Crystals of space group P4/mmm: calculated density, mean nearest-neighbour distance and formation energy

For 19 crystals of space group P4/mmm, the table gives the density, mean nearest-neighbour distance and formation energy as we calculate them with rev-vdW-DF2, using CP2K. Unlike the other columns, the mean atomic mass follows directly from the formula.

```
crystal     density (g/cm³)  mean nearest-neighbour distance (Å)  formation energy (eV/atom)  mean atomic mass (u)
LaSnPb2                 9.1                                3.502                      −0.472                   168
SnPbTeSe                6.9                                3.177                      −0.453                   133
Sn2TeS                  5.5                                3.106                      −0.358                    99
SnPbSeS                 6.4                                3.034                      −0.573                   109
BaPd2Sb2                7.4                                2.939                      −0.546                   119
NaLiSc2Te4              5.0                                2.920                      −1.124                    79
Ag3Au                  12.4                                2.896                      −0.032                   130
CaYAsS                  4.1                                2.875                      −1.944                    59
Rb2GaTlCl6              3.6                                2.805                      −1.485                    66
Rb2ScTlCl6              3.2                                2.801                      −1.878                    63
K2ScTlCl6               2.8                                2.779                      −1.826                    54
K2PdBr4                 3.6                                2.742                      −1.389                    72
Nb2CuRu                 9.4                                2.728                      −0.024                    88
HfTaGe2                11.0                                2.667                      −0.237                   126
HfTaSi2                 9.6                                2.613                      −0.341                   104
Hf2SeSCl4               4.1                                2.474                      −1.490                    76
HfTaB2                 12.3                                2.342                      −0.677                    95
HfTaC2                 13.8                                2.258                      −0.981                    96
K2PdF4                  3.3                                2.216                      −2.230                    37
```

Crystals with a higher formation energy mostly have a higher mean atomic mass as well. The tendency does not hold for Nb2CuRu and LaSnPb2. Although Nb2CuRu has the higher formation energy of the two, −0.024 eV/atom against −0.472 eV/atom, its mean atomic mass of 88 u is lower than the 168 u of LaSnPb2.

These calculations leave open whether every crystal here can be made. Some of them exist only on paper.